This table holds calculated transverse speed of sound, Young's modulus, minimum optical phonon frequency and Poisson's ratio for 18 crystals that contain cobalt. The method was PET-OMat-S, run in UPET.

| crystal | transverse speed of sound (km/s) | Young's modulus (GPa) | min. optical phonon at Γ (cm⁻¹) | Poisson's ratio |
|---|---|---|---|---|
| CoNi2Ge6 (I4/mmm) | 2.067 | 86.69 | 75.16 | 0.379 |
| CoCuSi4 (R-3m) | 2.829 | 104.04 | 89.82 | 0.368 |
| Fe2CoAg (Pmmm) | 2.228 | 114.85 | 126.16 | 0.327 |
| SrY2CoO5 (Immm) | 3.144 | 139.95 | -60.26 | 0.290 |
| TiAlCoMo (Pmmm) | 2.909 | 154.15 | 104.04 | 0.342 |
| CoCu (Pmm2) | 2.707 | 174.60 | 82.19 | 0.329 |
| CoCu (R-3m) | 2.796 | 185.22 | 126.65 | 0.317 |
| TiAl2CoNi2 (Amm2) | 3.459 | 190.25 | 158.11 | 0.298 |
| CdCoIrSi (P4mm) | 2.514 | 191.15 | 83.51 | 0.307 |
| Co3Cu3Pt2 (P4mm) | 2.424 | 192.89 | 89.89 | 0.313 |
| FeCo2Pd (P4/mmm) | 2.856 | 200.31 | 119.51 | 0.303 |
| Co3Cu (R-3m) | 2.999 | 210.40 | 92.14 | 0.301 |
| Co2CuPt (Pmmm) | 2.553 | 213.46 | 105.60 | 0.307 |
| MnFeCoNi (Pmm2) | 3.428 | 242.08 | 161.73 | 0.165 |
| Cr5Co (Cmmm) | 3.607 | 256.47 | 147.10 | 0.279 |
| Co2NiRu (P-6m2) | 3.208 | 258.37 | 115.10 | 0.280 |
| FeCoB2 (Pmn2_1) | 4.406 | 358.68 | 188.74 | 0.282 |
| MnCr2CoB2 (Cm) | 4.470 | 369.10 | 176.33 | 0.256 |

- Of all the crystals here, MnCr2CoB2 has the highest Young's modulus: 369.10 GPa. At the other end sits CoNi2Ge6, with 86.69 GPa.
- Crystals with a higher Poisson's ratio tend to have a lower Young's modulus. The rule is not strict.
- Compare Co3Cu3Pt2 and SrY2CoO5. Co3Cu3Pt2 has the higher Poisson's ratio, 0.313 against 0.290. But its Young's modulus, 192.89 GPa, is higher than the 139.95 GPa of SrY2CoO5.

A word on the signs. The table lists imaginary frequencies as negative numbers. Any such value shows that this form of the structure is not stable. Whether each crystal can be made is not shown by these calculations. Some exist only on paper.